The table lists the density, volume per atom, effective hole mass and formation energy of 11 crystals that contain antimony, calculated with r2SCAN in the unnamed plane-wave code.

```
crystal,structure,density (g/cm³),volume per atom (Å³),hole mass (mₑ),formation energy (eV/atom)
SrBiSbO6,P312,6.21,15.274,4.0,-1.783
V2BiSbO8,P422,6.34,12.232,0.4,-1.988
Sr2Ca2BiSbO,I4mm,5.06,28.250,0.3,-1.839
Al4SbAs2P,P-42m,3.58,23.790,0.3,-0.527
Al7Sb6As,R3m,4.14,28.502,0.2,-0.302
Al4GeSb2Te,I-42m,4.07,28.127,0.2,-0.266
Al6BiSb5,P-4m2,4.53,29.899,0.2,-0.222
Al2GaInSbAs3,Cm,4.72,25.724,0.2,-0.430
AlGa4Sb3AsP,Cm,5.01,25.744,0.1,-0.316
Al2GaIn2Sb4As,C2,5.05,30.088,0.1,-0.270
AlIn4Sb5,R3m,5.35,34.007,0.1,-0.235
```

The largest volume per atom belongs to AlIn4Sb5 and the smallest volume per atom to V2BiSbO8. The formation energy and the volume per atom broadly move together: crystals with a higher formation energy generally have a larger volume per atom. Al2GaInSbAs3 and Sr2Ca2BiSbO run against this: Al2GaInSbAs3 has the higher formation energy (−0.430 eV/atom against −1.839 eV/atom), yet its volume per atom is smaller, 25.724 Å³ against 28.250 Å³.